The table lists 12 crystals that contain palladium together with their bulk modulus, Young's modulus and mean nearest-neighbour distance, as calculated with PET-MAD-S 1.6 in UPET.

```
crystal                bulk modulus (GPa)  Young's modulus (GPa)  mean nearest-neighbour distance (Å)
PdPtSi (half-Heusler)               175.3                    146                                2.462
Pd8Si7Ge (Pm)                       143.3                    163                                2.448
Pd2GeSn (Pmn2_1)                    108.5                     91                                2.582
LuPdGe (P6_3mc)                     106.3                    117                                2.665
AlPd3Pb2 (R-3m)                     105.0                     62                                2.749
La2Ga4Pd3Ir (P4mm)                  102.8                     46                                2.665
Zn2Cd4PdPt (Pmm2)                    95.4                     61                                2.779
CuPdSn2 (Pmma)                       89.9                     59                                2.692
Ba3PdO4 (I4/mmm)                     89.1                     73                                2.307
Rb2AgPdF6 (I4/mmm)                   62.1                     54                                2.280
AuPdSn8 (P2/c)                       54.5                     50                                2.830
Ba2PdH6 (Cmce)                       32.6                     56                                2.079
```

The bulk modulus ranges from 32.6 GPa for Ba2PdH6 up to 175.3 GPa for PdPtSi. As a rough rule here, the higher the bulk modulus, the higher the Young's modulus. The trend does not hold for La2Ga4Pd3Ir compared with Ba3PdO4. With 102.8 GPa against 89.1 GPa, La2Ga4Pd3Ir has the higher bulk modulus, but its Young's modulus of 46 GPa is lower than that of Ba3PdO4, which is 73 GPa. The bulk modulus barely separates LuPdGe from AlPd3Pb2, at 106.3 GPa and 105.0 GPa, while the Young's modulus does, at 117 GPa and 62 GPa.